### Results for sheets that contain tungsten: mean nearest-neighbour distance, layer spacing, energy above the bulk and band gap

The table below lists mean nearest-neighbour distance, layer spacing, energy above the bulk and band gap for 9 sheets that contain tungsten, all calculated with rev-vdW-DF2 in CP2K 2026.2.

| crystal | form | mean nearest-neighbour distance (Å) | layer spacing (Å) | energy above the bulk (J/m²) | band gap (eV) |
|---|---|---|---|---|---|
| WTeSe | 3 layers | 2.629 | 6.73 | 0.4 | 0.21 |
| WSe2 | 3 layers | 2.552 | 6.62 | 0.4 | 1.18 |
| WSeS | 3 layers | 2.460 | 6.49 | 0.4 | 1.16 |
| WMoSe2S2 | 2 layers | 2.460 | 6.35 | 0.4 | 0.99 |
| W2MoSe2S4 | 2 layers | 2.441 | 6.36 | 0.4 | 1.36 |
| TaWS4 | 3 layers | 2.429 | 6.03 | 0.5 | 0.00 |
| WS2 | 4 layers | 2.417 | 6.22 | 0.4 | 1.12 |
| ReW2MoS8 | 2 layers | 2.409 | 6.12 | 0.5 | 0.00 |
| WMoO6 | 2 layers | 1.784 | 7.11 | 0.4 | 0.32 |

For band gap, the mean is 0.98 eV across the 5 crystals that contain selenium and 0.36 eV across the others. Sorting by energy above the bulk mostly sorts by band gap in reverse: crystals with a higher energy above the bulk generally show a smaller band gap.